# The calculated defect formation energy and gap between filled and empty levels of a set of point defects in crystals that contain zinc

Using HSE06 in the unnamed code, we calculated the defect formation energy and gap between filled and empty levels of 8 point defects in crystals that contain zinc, and the results are collected in the table below.

| crystal | crystal structure | defect | defect formation energy (eV) | gap between filled and empty levels (eV) |
|---|---|---|---|---|
| Zn3Hg2Se5 | Imm2 | Zn-on-Hg antisite, cell of 30 atoms | -1.1 | 1.214 |
| Zn7Te4S3 | Imm2 | S vacancy (site 1 of 2), cell of 27 atoms | 3.7 | 1.513 |
| Zn3Cd4SeS6 | R3m | S vacancy (site 5 of 6), cell of 41 atoms | 4.1 | 1.646 |
| Zn3CdHg3Te7 | R3m | Hg-on-Zn antisite (site 3 of 3), cell of 42 atoms | 0.6 | 0.693 |
| MgZn6Te2Se5 | R3m | Se vacancy (site 5 of 5), cell of 41 atoms | 4.0 | 1.194 |
| ZnN6 | C2 | N vacancy (site 8 of 8), cell of 41 atoms | 0.3 | 2.450 |
| ScZn3GaO6 | R3m | O vacancy (site 3 of 6), cell of 32 atoms | 4.5 | 1.761 |
| ZnCd4Te4Se | I-4m2 | Te-on-Cd antisite (next to 2 Se and 2 Te), cell of 30 atoms | 3.1 | 0.718 |

No crystal in the table has a defect formation energy above that of the O vacancy in ScZn3GaO6, which comes to 4.5 eV, and none falls below that of the Zn-on-Hg antisite in Zn3Hg2Se5, at -1.1 eV. The gap between filled and empty levels and the defect formation energy show no clear relation to each other here. A similar gap between filled and empty levels need not mean a similar defect formation energy. The Zn-on-Hg antisite in Zn3Hg2Se5 and the Se vacancy in MgZn6Te2Se5 are all but level on gap between filled and empty levels, at 1.214 eV and 1.194 eV, but their defect formation energy comes to -1.1 eV and 4.0 eV respectively. The defects here are neutral, and their energies refer to atoms exchanged with the pure elements.